Table of band gaps, crystals that contain oxygen

For 14 crystals that contain oxygen, the band gaps were calculated with PBE in FLEUR. The values are given below. Prior to these calculations, all structures had been relaxed with PBEsol. Unlike the other columns, the mean atomic mass is fixed by the formula.

```
crystal           structure  mean atomic mass (u)  band gap (eV)
GeSnO4               Pmn2_1                 42.56           1.05
ZrSiO4                F-43m                 30.55           4.91
SiO2                 P3_221                 20.03           5.81
MgZnO2                P-4m2                 30.42           2.00
Ba2ZnTeO6             Fm-3m                 56.36           0.82
LaScPbO4               I4mm                 65.01           2.13
W2SiGeO8               Cmm2                 49.70           0.00
BaRuO3     cubic perovskite                 57.28           0.00
AgO                P4_2/mmc                 61.93           0.00
ZrHfPb2O6               R3m                 78.01           3.05
ZrO2                   Pbcn                 41.07           4.38
NaVO2                  C2/m                 26.48           0.00
TiNbV2O8               Immm                 30.89           0.00
TiNbO4                I-4m2                 34.13           0.00
```

For ZrSiO4 and MgZnO2, the mean atomic masses nearly coincide at 30.55 u and 30.42 u, whereas the band gap is 4.91 eV for ZrSiO4 and 2.00 eV for MgZnO2. The mean atomic mass is of no clear help in judging the band gap for these crystals. Averaged over the 3 crystals that contain zirconium, the band gap is 4.11 eV. Over the remaining crystals it is 1.07 eV. Band gaps calculated with PBE are usually smaller than measured ones.